Results: elastic constant C44, lattice parameter a and density of states near the Fermi level of crystals of space group P3m1 that contain silicon

The table below lists the elastic constant C44, lattice parameter a and density of states near the Fermi level of 9 crystals of space group P3m1 that contain silicon, all calculated with PBE in VASP.

```
crystal    C44 (GPa)  a (Å)  DOS within 0.2 eV of the Fermi level (states/eV per atom)
MoSi3C4          108   3.11                                                       0.18
TaNbSi            78   3.36                                                       0.49
Si5C              62   3.61                                                       0.10
ZnCo3Si5          51   3.79                                                       0.49
Si5Pb             37   4.02                                                       0.15
Si3Sn             36   4.05                                                       0.08
SrZnAlSi2         26   4.16                                                       0.37
SrAlCdSi2         25   4.31                                                       0.41
SiGeSn2           22   4.29                                                       0.25
```

Of all the entries, MoSi3C4 comes out with the highest elastic constant C44 (108 GPa) and SiGeSn2 with the lowest elastic constant C44 (22 GPa). On the whole, crystals with a larger lattice parameter a have a lower elastic constant C44, though the trend is not strict. One exception is SrAlCdSi2 against SiGeSn2: SrAlCdSi2 has the larger lattice parameter a (4.31 Å against 4.29 Å), yet its elastic constant C44 is higher, at 25 GPa compared with 22 GPa.